# Data on Young's modulus, bulk modulus and maximum zone-centre phonon frequency without LO shift for crystals of three elements

For 11 crystals of three elements, the table reports Young's modulus, bulk modulus and maximum zone-centre phonon frequency without LO shift. All entries come from SevenNet-0+D3(BJ) calculations run in SevenNet.

```json
[
  {"crystal": "Sb2Te2S", "structure": "R3m", "Young's modulus (GPa)": 16.76, "bulk modulus (GPa)": 34.33, "max. phonon at Γ, no LO shift (cm⁻¹)": 206.1},
  {"crystal": "Al2SeS", "structure": "P-6m2", "Young's modulus (GPa)": 32.66, "bulk modulus (GPa)": 20.45, "max. phonon at Γ, no LO shift (cm⁻¹)": 512.3},
  {"crystal": "In2SeS", "structure": "P-3m1", "Young's modulus (GPa)": 37.21, "bulk modulus (GPa)": 35.70, "max. phonon at Γ, no LO shift (cm⁻¹)": 279.9},
  {"crystal": "Ga3InSe4", "structure": "Cm", "Young's modulus (GPa)": 37.90, "bulk modulus (GPa)": 30.73, "max. phonon at Γ, no LO shift (cm⁻¹)": 275.1},
  {"crystal": "Bi3SbS6", "structure": "R3m", "Young's modulus (GPa)": 38.59, "bulk modulus (GPa)": 37.02, "max. phonon at Γ, no LO shift (cm⁻¹)": 262.2},
  {"crystal": "ZrSnS4", "structure": "P2/m", "Young's modulus (GPa)": 45.23, "bulk modulus (GPa)": 34.09, "max. phonon at Γ, no LO shift (cm⁻¹)": 316.5},
  {"crystal": "HfPdGe", "structure": "half-Heusler", "Young's modulus (GPa)": 52.35, "bulk modulus (GPa)": 141.64, "max. phonon at Γ, no LO shift (cm⁻¹)": 179.7},
  {"crystal": "Ca2NF", "structure": "P-3m1", "Young's modulus (GPa)": 60.27, "bulk modulus (GPa)": 68.19, "max. phonon at Γ, no LO shift (cm⁻¹)": 498.8},
  {"crystal": "Lu4P2O3", "structure": "P-6m2", "Young's modulus (GPa)": 76.31, "bulk modulus (GPa)": 107.68, "max. phonon at Γ, no LO shift (cm⁻¹)": 567.5},
  {"crystal": "WMo3S8", "structure": "Pmm2", "Young's modulus (GPa)": 85.76, "bulk modulus (GPa)": 71.60, "max. phonon at Γ, no LO shift (cm⁻¹)": 418.7},
  {"crystal": "Si5SnN8", "structure": "F-43m", "Young's modulus (GPa)": 376.52, "bulk modulus (GPa)": 307.31, "max. phonon at Γ, no LO shift (cm⁻¹)": 1087.3}
]
```

Bulk modulus and Young's modulus tend to rise together here: where the bulk modulus is higher, the Young's modulus is usually higher too. For Sb2Te2S (bulk modulus 34.33 GPa, Young's modulus 16.76 GPa) and Ga3InSe4 (bulk modulus 30.73 GPa, Young's modulus 37.90 GPa), the tendency fails: the higher bulk modulus belongs to Sb2Te2S, yet its Young's modulus is lower. Si5SnN8 has the highest bulk modulus in the table, at 307.31 GPa, and Al2SeS the lowest, at 20.45 GPa.